A table of net spin moment per atom and density of states near the Fermi level for films with (100) faces

The table below lists the net spin moment per atom and density of states near the Fermi level of 11 films with (100) faces. All values were calculated with LDA in CP2K 2026.2. Before these calculations, the crystal structures had been relaxed with PBE.

```json
[
  {"crystal": "VO2(100)", "crystal structure": "rutile", "film": "4.6 Å", "net moment per atom (μB)": 0.3, "DOS within 0.2 eV of the Fermi level (states/eV per atom)": 0.427},
  {"crystal": "CaMnSi(100)", "crystal structure": "P4/nmm", "film": "3.9 Å", "net moment per atom (μB)": 1.1, "DOS within 0.2 eV of the Fermi level (states/eV per atom)": 0.928},
  {"crystal": "Mn2Al5(100)", "crystal structure": "P4/mbm", "film": "13.2 Å", "net moment per atom (μB)": 0.7, "DOS within 0.2 eV of the Fermi level (states/eV per atom)": 0.550},
  {"crystal": "Fe2SiGe(100)", "crystal structure": "P2_1", "film": "4.6 Å", "net moment per atom (μB)": 1.0, "DOS within 0.2 eV of the Fermi level (states/eV per atom)": 0.709},
  {"crystal": "Mn2FeSn(100)", "crystal structure": "Ama2", "film": "4.3 Å", "net moment per atom (μB)": 2.4, "DOS within 0.2 eV of the Fermi level (states/eV per atom)": 1.072},
  {"crystal": "ZrCoH3(100)", "crystal structure": "Cmcm", "film": "3.5 Å", "net moment per atom (μB)": 0.2, "DOS within 0.2 eV of the Fermi level (states/eV per atom)": 0.420},
  {"crystal": "CaMnBi2(100)", "crystal structure": "P4/nmm", "film": "9.1 Å", "net moment per atom (μB)": 0.8, "DOS within 0.2 eV of the Fermi level (states/eV per atom)": 0.733},
  {"crystal": "FeNi6(100)", "crystal structure": "C2/m", "film": "4.1 Å", "net moment per atom (μB)": 1.1, "DOS within 0.2 eV of the Fermi level (states/eV per atom)": 1.612},
  {"crystal": "FeNi(100)", "crystal structure": "C2/m", "film": "8.2 Å", "net moment per atom (μB)": 1.7, "DOS within 0.2 eV of the Fermi level (states/eV per atom)": 1.099},
  {"crystal": "Mn2FeGe(100)", "crystal structure": "Ama2", "film": "4.2 Å", "net moment per atom (μB)": 2.3, "DOS within 0.2 eV of the Fermi level (states/eV per atom)": 0.974},
  {"crystal": "TiVO4(100)", "crystal structure": "Cmmm", "film": "6.5 Å", "net moment per atom (μB)": 0.2, "DOS within 0.2 eV of the Fermi level (states/eV per atom)": 0.241}
]
```

If we pick out the 5 crystals that contain iron, their mean net spin moment per atom comes to 1.7 μB. The others have a mean net spin moment per atom of 0.6 μB. As a rule, crystals with a larger net spin moment per atom also have a higher density of states near the Fermi level, though the rule does not hold in every case. We can see an exception when we compare Mn2FeGe(100) with FeNi6(100). Mn2FeGe(100) has the larger net spin moment per atom (2.3 μB against 1.1 μB), and yet its density of states near the Fermi level of 0.974 states/eV per atom is lower than the 1.612 states/eV per atom of FeNi6(100).